For 8 crystals of space group Imma, effective electron mass, density, effective hole mass and volume per atom were calculated with PBE, using VASP. The results are collected below.

| crystal | electron mass (mₑ) | density (g/cm³) | hole mass (mₑ) | volume per atom (Å³) |
|---|---|---|---|---|
| Si4Ge | 0.2 | 2.9 | 0.193 | 21.0 |
| CsAlSO | 0.3 | 3.5 | 0.888 | 24.6 |
| MgAlGaO4 | 0.3 | 4.3 | 1.691 | 10.3 |
| HfSnS4 | 0.2 | 4.9 | 0.464 | 24.1 |
| MgGaInO4 | 0.3 | 5.4 | 1.395 | 12.0 |
| Y2NbBiO7 | 0.7 | 6.3 | 2.475 | 14.1 |
| PtSnSe4 | 0.4 | 6.6 | 0.557 | 26.5 |
| Pb2SeS | 0.2 | 7.6 | 0.128 | 28.6 |

The volume per atom ranges from 10.3 Å³ for MgAlGaO4 to 28.6 Å³ for Pb2SeS. Effective hole mass and volume per atom mostly change in opposite directions, with larger effective hole masses going along with smaller volumes per atom.

Compare CsAlSO and Si4Ge. With 0.888 mₑ, the effective hole mass of CsAlSO is larger than the 0.193 mₑ of Si4Ge, yet its volume per atom, 24.6 Å³, is larger than 21.0 Å³. The mean volume per atom is 15.2 Å³ among the 4 crystals that contain oxygen and 25.1 Å³ among the others.